Below are 10 crystals that contain germanium. For each one the table gives the density, degree of spin polarisation near the Fermi level and volume per atom, as calculated with PBE in Quantum ESPRESSO.

| crystal | structure | density (g/cm³) | degree of spin polarisation (%) | volume per atom (Å³) |
|---|---|---|---|---|
| Co4GeAs | P-6m2 | 9.1 | 9.6 | 11.611 |
| Mn3Ru3Ge2 | Amm2 | 9.5 | 11.4 | 13.410 |
| GeFe2O4 | I-42m | 4.4 | 99.1 | 13.338 |
| Mn6SiGeC2 | P4/mmm | 7.1 | 36.2 | 10.694 |
| Mn6InGeC2 | P4/mmm | 7.8 | 43.6 | 11.520 |
| CoGe2TeO6 | Fm-3m | 5.8 | 98.2 | 12.306 |
| CoCuGe2O6 | R3 | 5.9 | 100.0 | 10.183 |
| CoNiGe | P3m1 | 9.0 | 16.0 | 11.724 |
| Mn3CrGe4 | R3 | 7.8 | 22.0 | 13.522 |
| MnGe2 | I4/mcm | 7.4 | 17.5 | 14.910 |

On the whole, density and degree of spin polarisation near the Fermi level pull in opposite directions here: where the density is higher, the degree of spin polarisation near the Fermi level is usually lower. Counterexample: Mn6InGeC2, density 7.8 g/cm³, degree of spin polarisation near the Fermi level 43.6 %, against MnGe2, density 7.4 g/cm³, degree of spin polarisation near the Fermi level 17.5 %. The density is higher for Mn6InGeC2, the degree of spin polarisation near the Fermi level higher. On average, the degree of spin polarisation near the Fermi level is 99.1 % for the 3 crystals that contain oxygen, and 22.3 % for the others. The highest degree of spin polarisation near the Fermi level in the table belongs to CoCuGe2O6 (100.0 %). The lowest degree of spin polarisation near the Fermi level belongs to Co4GeAs (9.6 %).